For each of 15 crystals of two elements, the table gives the density of states near the Fermi level and formation energy as calculated with r2SCAN in the unnamed plane-wave code.

```
crystal     structure  DOS within 0.2 eV of the Fermi level (states/eV per atom)  formation energy (eV/atom)
Ag5Sn             R32                                                       0.27                       0.013
Si2Sn          I4/mmm                                                       0.45                       0.564
Pt2W             Immm                                                       0.53                      −0.348
MoC2           P6_222                                                       0.34                       1.243
Ta8W           I4/mmm                                                       1.14                      −0.017
Ta2N            P-31m                                                       0.31                      −1.029
In2Cd    antifluorite                                                       0.37                       0.014
HfNb               Cm                                                       1.29                       0.071
Ag2F3            R-3c                                                       1.09                      −1.200
IrRu2            Immm                                                       0.93                       0.007
PtAs2           P-3m1                                                       0.41                      −0.205
TaW3             Cmmm                                                       0.35                      −0.061
SnP3             R-3m                                                       0.21                      −0.026
Cu2Ir          I4/mmm                                                       0.83                       0.139
CoSn        NiAs type                                                       0.85                       0.167
```

Of the crystals listed, MoC2 has the highest formation energy (1.243 eV/atom) and Ag2F3 the lowest formation energy (−1.200 eV/atom). Judged from this table, formation energy and density of states near the Fermi level are not related in any obvious manner.